Using LDA in VASP, we calculated the electron affinity and ionisation energy of 10 films with (010) faces, and the results are listed below. The structures used here had been relaxed beforehand with a different method, PBE.

```
crystal        crystal structure             film  electron affinity (eV)  ionisation energy (eV)
ScNbSi2(010)              Pmn2_1           13.9 Å                     2.5                    2.56
Si4GeSn(010)                Imm2  6.1 Å, H-capped                     3.7                    4.73
Ga3Sb2As(010)               Imm2           19.3 Å                     4.7                    4.75
SiGeSn(010)                   Cm  8.4 Å, H-capped                     3.7                    4.77
TiSiGe(010)                 Imm2            3.5 Å                     5.0                    5.01
Ga5InAs6(010)                 Cm            6.2 Å                     5.0                    5.27
InAlN2(010)               Pmc2_1            5.8 Å                     4.4                    5.48
ZrHfO4(010)               P2_1/m            7.2 Å                     2.9                    6.33
TiO2(010)                   Pnma            5.7 Å                     4.8                    8.13
SiO2(010)                     Cc            4.4 Å                     3.3                    8.57
```

In this table, electron affinity and ionisation energy show no clear relation to each other.